# Results for crystals of space group Pm-3: density, mean nearest-neighbour distance and formation energy

I ran PBEsol calculations in VASP 6.6.1 for 10 crystals of space group Pm-3, and the table gives the resulting density, mean nearest-neighbour distance and formation energy. The mean atomic mass was derived from the formula rather than from the runs.

<table>
<tr><th>crystal</th><th>density (g/cm³)</th><th>mean atomic mass (u)</th><th>mean nearest-neighbour distance (Å)</th><th>formation energy (eV/atom)</th></tr>
<tr><td>IrW7</td><td>19.6</td><td>185</td><td>2.575</td><td>0.017</td></tr>
<tr><td>CoCuW6</td><td>17.4</td><td>153</td><td>2.505</td><td>0.214</td></tr>
<tr><td>V6FeNi</td><td>7.2</td><td>53</td><td>2.352</td><td>-0.196</td></tr>
<tr><td>CaPt6PbO8</td><td>13.0</td><td>97</td><td>2.118</td><td>-0.868</td></tr>
<tr><td>V6SiGe</td><td>6.6</td><td>51</td><td>2.362</td><td>-0.454</td></tr>
<tr><td>Zr6ZnNi</td><td>7.2</td><td>84</td><td>2.737</td><td>-0.103</td></tr>
<tr><td>NiRuMo6</td><td>10.5</td><td>92</td><td>2.512</td><td>0.048</td></tr>
<tr><td>PtMo6Si</td><td>11.2</td><td>100</td><td>2.488</td><td>-0.268</td></tr>
<tr><td>NaDyPd6O8</td><td>8.4</td><td>60</td><td>2.081</td><td>-1.186</td></tr>
<tr><td>W7Mo</td><td>18.0</td><td>173</td><td>2.590</td><td>0.100</td></tr>
</table>

The mean nearest-neighbour distance ranged from 2.081 Å for NaDyPd6O8 up to 2.737 Å for Zr6ZnNi. There was a general tendency for a larger mean nearest-neighbour distance to go with a higher formation energy. One exception was Zr6ZnNi: its mean nearest-neighbour distance was larger than that of CoCuW6 (2.737 Å against 2.505 Å), yet its formation energy was lower (-0.103 eV/atom against 0.214 eV/atom).